The table lists the minimum direct gaps of 13 crystals that contain tin, calculated with AM05 in VASP. The structures used here are those relaxed with PBE. Mean atomic mass is derived from composition and is not a calculated result.

| crystal | minimum direct gap (eV) | mean atomic mass (u) |
|---|---|---|
| Si4SnC5 (Imm2) | 0.951 | 29.11 |
| BaAl2SnO6 (R32) | 0.331 | 40.60 |
| HfGe2SnO8 (Cm) | 2.507 | 47.54 |
| Sr3ZrSn2O9 (P-3m1) | 3.030 | 49.03 |
| VSn2SbO6 (Amm2) | 1.253 | 50.61 |
| Ba3Ti2SnO9 (P4/mmm) | 1.887 | 51.36 |
| SnF2 (P4_12_12) | 3.843 | 52.24 |
| Ba4Zr5SnO15 (Cmmm) | 3.108 | 54.57 |
| Hf2Sn3O10 (Cmmm) | 2.134 | 58.21 |
| ZrSn3S8 (R-3m) | 0.695 | 58.65 |
| TiSnPb2O6 (Pmm2) | 1.855 | 67.70 |
| ZrSn2Pb3O9 (P-3m1) | 2.647 | 72.95 |
| Cs2CdSnI6 (P4/m) | 1.487 | 125.83 |

SnF2 has the largest minimum direct gap in the table (3.843 eV), BaAl2SnO6 the smallest minimum direct gap (0.331 eV). The minimum direct gap and the mean atomic mass show no clear relation in this table.